We calculated the bulk modulus, density, Poisson's ratio and maximum zone-centre phonon frequency without LO shift of 15 crystals of space group R3m. The calculations used PBE and were run in CP2K.

```
crystal    bulk modulus (GPa)  density (g/cm³)  Poisson's ratio  max. phonon at Γ, no LO shift (cm⁻¹)
B2PN                   212.33            3.116            0.160                                974.92
SiGe7Sn2                53.56            4.926            0.224                                361.07
Ge3C                    81.56            5.291            0.235                                591.85
ZnSnTeSe                33.20            5.519            0.268                                213.58
Bi5Sb3                  30.21            8.184            0.277                                130.55
GePb2C                  47.35            7.778            0.310                                423.04
VGaC2                  162.47            4.909            0.325                                785.46
ZnCdSe2                 49.36            5.192            0.328                                196.37
CdZnS2                  59.35            4.329            0.331                                307.78
CrAgS2                  78.01            5.024            0.338                                370.80
Cd3Hg2Te5               34.83            6.208            0.344                                145.18
AgSbS2                  54.48            4.981            0.373                                303.58
LiGaS2                  54.68            3.175            0.377                                429.71
AlInCdO4               144.36            5.896            0.377                                652.33
ZnCdO2                 102.50            5.939            0.389                                512.81
```

The bulk modulus ranges from 30.21 GPa for Bi5Sb3 to 212.33 GPa for B2PN. Crystals with a higher bulk modulus mostly have a higher maximum zone-centre phonon frequency without LO shift as well. An exception to the trend: CdZnS2 has a higher bulk modulus than GePb2C (59.35 GPa against 47.35 GPa), but a lower maximum zone-centre phonon frequency without LO shift (307.78 cm⁻¹ against 423.04 cm⁻¹).